# The Drude plasma energy, density of states near the Fermi level and volume per atom of crystals of space group P4/mmm

With PBEsol in GPAW, the Drude plasma energy, density of states near the Fermi level and volume per atom were calculated for 9 crystals of space group P4/mmm. The results are listed in the table. No calculation gives the mean atomic mass. It is read from the formula.

<table>
<tr><th>crystal</th><th>Drude plasma energy (eV)</th><th>mean atomic mass (u)</th><th>DOS within 0.2 eV of the Fermi level (states/eV per atom)</th><th>volume per atom (Å³)</th></tr>
<tr><td>Pt3Ir</td><td>7.2</td><td>194.37</td><td>1.627</td><td>14.803</td></tr>
<tr><td>Al2PtRh</td><td>6.4</td><td>87.99</td><td>0.404</td><td>13.823</td></tr>
<tr><td>TiVC2</td><td>5.0</td><td>30.71</td><td>0.414</td><td>9.337</td></tr>
<tr><td>TiVGe2</td><td>3.2</td><td>61.02</td><td>0.844</td><td>16.029</td></tr>
<tr><td>TiVSi2</td><td>3.5</td><td>38.74</td><td>0.758</td><td>15.095</td></tr>
<tr><td>NbCo2Ru</td><td>5.4</td><td>77.96</td><td>1.020</td><td>12.508</td></tr>
<tr><td>InBi</td><td>8.0</td><td>161.90</td><td>0.529</td><td>28.445</td></tr>
<tr><td>TiTaC2</td><td>6.3</td><td>63.21</td><td>0.294</td><td>10.496</td></tr>
<tr><td>AlGaNi2</td><td>7.2</td><td>53.52</td><td>0.428</td><td>11.870</td></tr>
</table>

Of all entries, the Drude plasma energy of InBi is highest (8.0 eV). That of TiVGe2 is lowest (3.2 eV). In most cases, a higher Drude plasma energy goes with a higher mean atomic mass. Exceptions may occur. AlGaNi2 is an exception. Its Drude plasma energy is higher than that of NbCo2Ru (7.2 eV against 5.4 eV). Yet its mean atomic mass, 53.52 u, is lower than that of NbCo2Ru, 77.96 u. A mean Drude plasma energy of 3.9 eV is obtained for the 3 crystals that contain vanadium. The remaining crystals give 6.8 eV. A steady fall in Drude plasma energy is seen down the group: TiVC2 5.0 eV, TiVSi2 3.5 eV, TiVGe2 3.2 eV. Only one element is changed.